### Volume per atom and band gap of crystals that contain fluorine

This table covers 14 crystals that contain fluorine. The columns give volume per atom and band gap, calculated with PBE using GPAW. Calculations with PBE usually underestimate band gaps compared with measurement. These results do not tell us whether every crystal here can be made. Some of them exist only on paper.

```
crystal                    volume per atom (Å³)  band gap (eV)
Cu2PF (P-4m2)                             14.63           0.00
RbCuF3 (cubic perovskite)                 14.16           0.00
In2H2ClF3 (Fmmm)                          18.51           0.16
K2NaMnF6 (I4/mmm)                         15.20           0.58
TlSnF3 (cubic perovskite)                 20.83           0.62
BiCl2F (P4/mmm)                           33.54           1.42
Cs2NiF6 (Fm-3m)                           20.82           1.75
RbAgGeF6 (P3m1)                           17.15           2.94
BaZnBO3F (P-6)                            14.08           3.66
BiF3 (Fm-3m)                              12.08           3.96
CaF2 (P4/mmm)                             14.15           5.16
MgF2 (fluorite)                           10.40           6.18
MgF2 (rutile)                             11.36           6.84
LiF (rock salt)                            8.47           8.77
```

RbCuF3 and CaF2 have nearly the same volume per atom, 14.16 Å³ and 14.15 Å³. Their band gap differs clearly: 0.00 eV against 5.16 eV. Where the volume per atom is larger, the band gap is usually smaller.

One exception involves Cs2NiF6 and RbCuF3. Of the two, Cs2NiF6 has the larger volume per atom, 20.82 Å³ to 14.16 Å³. Its band gap, at 1.75 eV, is larger than the 0.00 eV of RbCuF3. A further exception is BiCl2F compared with Cu2PF. The volume per atom of BiCl2F is larger: 33.54 Å³ versus 14.63 Å³. Its band gap is still larger: 1.42 eV versus 0.00 eV.